# Table of volume per atom and minimum optical phonon frequency for crystals of space group Fm-3m

Listed below are 8 crystals of space group Fm-3m together with their volume per atom and minimum optical phonon frequency. All values were calculated with SevenNet-0 using SevenNet 0.13.0.

| crystal | volume per atom (Å³) | min. optical phonon at Γ (cm⁻¹) |
|---|---|---|
| La2ZrCuS6 | 22.0 | -166.18 |
| Cs3CoF6 | 21.1 | -53.42 |
| HfTiIr6 | 15.1 | 53.99 |
| Ba2ZrTaO6 | 14.8 | 89.66 |
| ZrHfPb2O6 | 14.6 | -175.23 |
| Ba2HfTaO6 | 14.5 | 94.43 |
| Ba2CoMoO6 | 13.8 | 98.19 |
| Ba2TiTaO6 | 13.7 | 107.97 |

The highest minimum optical phonon frequency in the table is found for Ba2TiTaO6 (107.97 cm⁻¹), the lowest for ZrHfPb2O6 (-175.23 cm⁻¹). Crystals with a higher minimum optical phonon frequency tend to have a smaller volume per atom. This does not hold for every pair. Cs3CoF6 has a higher minimum optical phonon frequency than ZrHfPb2O6 (-53.42 cm⁻¹ against -175.23 cm⁻¹), but a larger volume per atom (21.1 Å³ against 14.6 Å³). The minimum optical phonon frequency does not follow a single direction down the group (Ba2TiTaO6 107.97 cm⁻¹, Ba2ZrTaO6 89.66 cm⁻¹, Ba2HfTaO6 94.43 cm⁻¹). Imaginary phonon frequencies are given as negative values in this table, and their presence indicates that the structure is not stable as it stands.